In the table, 14 crystals of space group P3m1 are listed together with their mean nearest-neighbour distance, elastic constant C11 and elastic constant C33, obtained from SevenNet-l3i5 calculations performed in SevenNet 0.13.0.

```
crystal	mean nearest-neighbour distance (Å)	C11 (GPa)	C33 (GPa)
Mg4SiSnO8	1.878	133.20	281.7
ZrSi7C8	1.915	351.55	391.6
CaZnCd2O4	2.145	122.38	130.5
Ta2GeC	2.181	162.73	282.9
Hf2TiCN2	2.219	414.22	369.4
Ti3Nb3Si2C4	2.251	326.45	270.3
LaLuO3	2.286	191.54	139.9
Zn4SeS3	2.375	103.07	118.9
Ga3SbAsP	2.458	103.10	102.3
NiPt4Ge5	2.501	107.73	227.8
Al2In4As3P3	2.532	102.33	109.6
In2Cu9Au	2.595	131.12	170.8
GaAuPdSn	2.701	86.63	125.4
CdPbTe2	2.945	35.30	44.3
```

The elastic constants C11 roughly run against the mean nearest-neighbour distances, with the lower elastic constants C11 found mostly among the crystals of larger mean nearest-neighbour distance. This does not hold for Hf2TiCN2 compared with Mg4SiSnO8. With a larger mean nearest-neighbour distance, 2.219 Å versus 1.878 Å, Hf2TiCN2 nonetheless has a higher elastic constant C11, 414.22 GPa versus 133.20 GPa. Similarly, the results for LaLuO3 and CaZnCd2O4 do not fit the tendency. With 2.286 Å and 2.145 Å, respectively, the mean nearest-neighbour distance is larger for LaLuO3, but the elastic constant C11 of LaLuO3, 191.54 GPa, is higher than that of CaZnCd2O4, 122.38 GPa. The mean nearest-neighbour distance hardly distinguishes Ta2GeC from Hf2TiCN2, at 2.181 Å and 2.219 Å, whereas their elastic constants C11 differ markedly, 162.73 GPa against 414.22 GPa. The smallest mean nearest-neighbour distance was calculated for Mg4SiSnO8, 1.878 Å, whereas CdPbTe2 reaches the largest mean nearest-neighbour distance in the set, 2.945 Å.